The following table summarizes the mean nearest-neighbour distance, surface energy and band gap of 13 films that contain gallium, as calculated with Quantum ESPRESSO at the PBEsol level.

| crystal | crystal structure | film | mean nearest-neighbour distance (Å) | surface energy (J/m²) | band gap (eV) |
|---|---|---|---|---|---|
| ScAlGaN3(010) | Imm2 | 6.5 Å | 2.07 | 1.12 | 1.88 |
| GaInSb2(100) | Pmn2_1 | 4.4 Å | 2.65 | 0.38 | 1.29 |
| GaIn4P5(100) | Imm2 | 8.2 Å | 2.45 | 0.70 | 1.23 |
| Ga2InN3(100) | Cmc2_1 | 14.9 Å | 1.95 | 1.75 | 1.16 |
| Al3GaIn2As3P3(010) | Cm | 12.1 Å | 2.40 | 0.77 | 1.06 |
| Sc5GaN6(010) | C2/m | 9.4 Å | 2.07 | 2.70 | 0.82 |
| Ga3Sb2As(100) | I-4m2 | 4.2 Å | 2.51 | 0.49 | 0.74 |
| GaIn3P4(11-20) | R3m | 6.1 Å | 2.46 | 0.73 | 0.52 |
| GaIn2SbAs2(010) | Imm2 | 12.9 Å | 2.55 | 0.56 | 0.52 |
| Sc2AlGaN4(110) | P4/mmm | 4.3 Å | 2.04 | 1.13 | 0.46 |
| AlGa2As2N(100) | Imm2 | 3.7 Å | 2.13 | 0.63 | 0.38 |
| GaBi(001) | P4/nmm | 4.7 Å | 2.91 | 0.32 | 0.00 |
| MgGaN(100) | P4/nmm | 6.3 Å | 1.91 | 1.41 | 0.00 |

In most cases, the mean nearest-neighbour distance is smaller where the surface energy is higher. Contrary to this tendency, Sc5GaN6(010) has a higher surface energy than MgGaN(100) (2.70 J/m² against 1.41 J/m²), while its mean nearest-neighbour distance is larger (2.07 Å against 1.91 Å). The lowest surface energy is obtained for GaBi(001), with 0.32 J/m², and the highest for Sc5GaN6(010), with 2.70 J/m².